Crystals of space group P3m1: longitudinal speed of sound and maximum zone-centre phonon frequency without LO shift

The following 9 crystals of space group P3m1 were calculated with PET-OMat-S in UPET, and the table reports their longitudinal speed of sound and maximum zone-centre phonon frequency without LO shift. The mean atomic mass requires no calculation beyond the chemical formula of each crystal.

\begin{tabular}{lrrr}
\hline
crystal & longitudinal speed of sound (km/s) & max. phonon at Γ, no LO shift (cm⁻¹) & mean atomic mass (u) \\
\hline
Y4AlInN6 & 5.9 & 723.9 & 48.46 \\
TiTaVC3 & 7.8 & 640.9 & 52.63 \\
Ta3VN2 & 5.2 & 565.4 & 103.63 \\
TiCrMoN3 & 7.3 & 563.4 & 39.64 \\
HfTiVN3 & 6.9 & 551.4 & 53.22 \\
Si5Ge & 7.5 & 493.2 & 35.51 \\
Mg3HgSeS3 & 4.4 & 355.1 & 56.08 \\
AlCoAg & 4.7 & 303.2 & 64.59 \\
ZnCd7Te8 & 3.1 & 168.5 & 117.07 \\
\hline
\end{tabular}

In general, the mean atomic mass falls as the longitudinal speed of sound rises, though not in every case. TiTaVC3 and TiCrMoN3 run counter to this tendency. TiTaVC3 has the higher longitudinal speed of sound of the two, 7.8 km/s against 7.3 km/s, but a higher mean atomic mass, 52.63 u against 39.64 u. A further exception is Ta3VN2 compared with Mg3HgSeS3: the longitudinal speed of sound of Ta3VN2 is higher (5.2 km/s against 4.4 km/s), yet its mean atomic mass is higher (103.63 u against 56.08 u). Of the crystals in the table, 3 contain titanium. Their mean longitudinal speed of sound is 7.3 km/s, while that of the rest is 5.1 km/s. The highest longitudinal speed of sound in the table belongs to TiTaVC3 (7.8 km/s), and the lowest to ZnCd7Te8 (3.1 km/s).